## Calculated distance to the site's neighbours and change in volume per atom of silver-doped crystals

The distance to the site's neighbours and change in volume per atom of 10 silver-doped crystals were computed with MACE-MPA-0. MACE 0.3.16 was used for all runs, and the table shows the results.

| crystal | crystal structure | defect | mean distance to neighbours (Å) | change in volume (%) |
|---|---|---|---|---|
| Fe | bcc | Ag-doped, cell of 32 atoms | 2.57 | 1.33 |
| TlCu2Te2 | I4/mmm | Ag-doped, cell of 25 atoms | 2.87 | 1.51 |
| ZnAu | CsCl type | Ag-doped, cell of 32 atoms | 2.86 | 0.77 |
| Au | hcp | Ag-doped, cell of 36 atoms | 2.94 | -0.04 |
| PtIr3 | Cmmm | Ag-doped, cell of 32 atoms | 2.75 | 0.20 |
| Mg2Zn2HgTe5 | R3m | Ag-doped, cell of 30 atoms | 2.78 | 0.39 |
| K2MnTe2 | Ibam | Ag-doped, cell of 30 atoms | 2.89 | -0.18 |
| FeAl2O4 | spinel | Ag-doped, cell of 28 atoms | 2.15 | 1.94 |
| Ni | fcc | Ag-doped, cell of 27 atoms | 2.56 | 2.28 |
| MgNi4O8 | R-3m | Ag-doped, cell of 26 atoms | 2.11 | 4.28 |

Crystals with a larger change in volume per atom mostly have a smaller distance to the site's neighbours. Ag-doped TlCu2Te2 and Ag-doped PtIr3 break the tendency. With 1.51 %, Ag-doped TlCu2Te2 has a larger change in volume per atom than Ag-doped PtIr3, which has 0.20 %. Yet the distance to the site's neighbours of Ag-doped TlCu2Te2, 2.87 Å, is larger than that of Ag-doped PtIr3, 2.75 Å.